The table lists the elastic constant C11, minimum direct gap and density of 7 crystals of three elements, calculated with PBE in Quantum ESPRESSO 7.5.

| crystal | structure | C11 (GPa) | minimum direct gap (eV) | density (g/cm³) |
|---|---|---|---|---|
| ZrNiGe | half-Heusler | 242 | 1.0 | 7.2 |
| ZrSiO4 | F-43m | 121 | 4.9 | 2.1 |
| TiCoAs | half-Heusler | 285 | 2.0 | 6.8 |
| CsPbCl3 | cubic perovskite | 50 | 2.2 | 4.0 |
| LiGaF4 | P-43m | 46 | 5.6 | 3.2 |
| Sc3AlN4 | Pm-3m | 381 | 0.4 | 4.2 |
| Al3GaS6 | R3 | 165 | 2.1 | 3.2 |

The minimum direct gap is usually smaller where the elastic constant C11 is higher. Exceptions exist. One is ZrSiO4, whose elastic constant C11 of 121 GPa is higher than the 50 GPa of CsPbCl3, while its minimum direct gap of 4.9 eV is larger than the 2.2 eV of CsPbCl3. The elastic constant C11 is highest for Sc3AlN4, at 381 GPa, and lowest for LiGaF4, at 46 GPa.